## Calculated outward shift of the neighbours and maximum gap near the Fermi level for aluminium vacancies

The 13 aluminium vacancies in the table come with their outward shift of the neighbours and maximum gap near the Fermi level. These are PBEsol results from Quantum ESPRESSO.

```
crystal      crystal structure                                                defect  mean outward shift of neighbours (Å)  max. gap near the Fermi level (eV)
ScAl2InO6                   R3            Al vacancy (site 2 of 2), cell of 39 atoms                                  0.19                               3.307
Al3SbAs2                  P3m1           Al vacancy (next to 4 As), cell of 23 atoms                                 -0.19                               0.760
Al4SbAs2P                   Pm  Al vacancy (next to 3 As and 1 Sb), cell of 31 atoms                                 -0.32                               0.363
YScAl2In2N6               P3m1            Al vacancy (site 2 of 2), cell of 35 atoms                                  0.17                               1.317
Al2GaP3                   P3m1            Al vacancy (site 1 of 2), cell of 23 atoms                                 -0.06                               1.092
Zn2Al3GaO8                R-3m                          Al vacancy, cell of 27 atoms                                  0.17                               2.955
Al2SiO5                    P-1            Al vacancy (site 3 of 4), cell of 31 atoms                                  0.15                               4.974
ScAlB2N4                    Pm                          Al vacancy, cell of 31 atoms                                  0.23                               1.548
LaAlO3                    R-3c                          Al vacancy, cell of 39 atoms                                  0.09                               3.928
GaAlSb2                     Pm            Al vacancy (site 1 of 3), cell of 23 atoms                                 -0.30                               0.264
Al4Ga2As5P                P3m1            Al vacancy (site 4 of 4), cell of 35 atoms                                 -0.24                               0.590
BaAlBO3F2                P-62c                          Al vacancy, cell of 47 atoms                                  0.25                               5.556
GaAlN2                  Pmc2_1                          Al vacancy, cell of 31 atoms                                  0.20                               2.295
```

Crystals with a larger outward shift of the neighbours mostly have a larger maximum gap near the Fermi level as well. The tendency does not hold for the Al vacancy in ScAlB2N4 compared with the Al vacancy in Al2SiO5. The Al vacancy in ScAlB2N4 has the larger outward shift of the neighbours, 0.23 Å against 0.15 Å. Its maximum gap near the Fermi level of 1.548 eV is still smaller than the 4.974 eV of the Al vacancy in Al2SiO5. The largest outward shift of the neighbours in the table belongs to the Al vacancy in BaAlBO3F2, at 0.25 Å. The smallest belongs to the Al vacancy in Al4SbAs2P, at -0.32 Å.